The table lists change in volume per atom and distance to the site's neighbours for 7 lead-doped crystals. All values were calculated at the SevenNet-l3i5+D3(BJ) level with SevenNet.

| crystal | crystal structure | defect | change in volume (%) | mean distance to neighbours (Å) |
|---|---|---|---|---|
| CaP | P-62m | Pb-doped, cell of 36 atoms | 2.579 | 2.5311 |
| LiCoO2 | R-3m | Pb-doped, +2% biaxial strain in the (0001) plane, cell of 52 atoms | 4.622 | 2.1710 |
| Al5As3P2 | R3m | Pb-doped, cell of 30 atoms | 2.470 | 2.6754 |
| Al5As4P | I-4m2 | Pb-doped, cell of 50 atoms | 1.643 | 2.7373 |
| AlInO3 | R32 | Pb-doped, cell of 40 atoms | 3.716 | 2.2963 |
| AlGa2SbP2 | Imm2 | Pb-doped, −2.25% biaxial strain in the (001) plane, cell of 30 atoms | 1.795 | 2.7569 |
| Ag3SbS3 | R3c | Pb-doped, cell of 28 atoms | -0.919 | 2.7271 |

Change in volume per atom: maximum 4.622 % for Pb-doped LiCoO2, minimum -0.919 % for Pb-doped Ag3SbS3. In most cases, the larger the distance to the site's neighbours, the smaller the change in volume per atom. The tendency does not hold for Pb-doped AlGa2SbP2 compared with Pb-doped Ag3SbS3. Although Pb-doped AlGa2SbP2 has the larger distance to the site's neighbours (2.7569 Å, against 2.7271 Å for Pb-doped Ag3SbS3), its change in volume per atom of 1.795 % is larger than the -0.919 % of Pb-doped Ag3SbS3. Similar distance to the site's neighbours does not imply similar change in volume per atom: Pb-doped Al5As4P has 2.7373 Å and 1.643 %, Pb-doped Ag3SbS3 has 2.7271 Å and -0.919 %.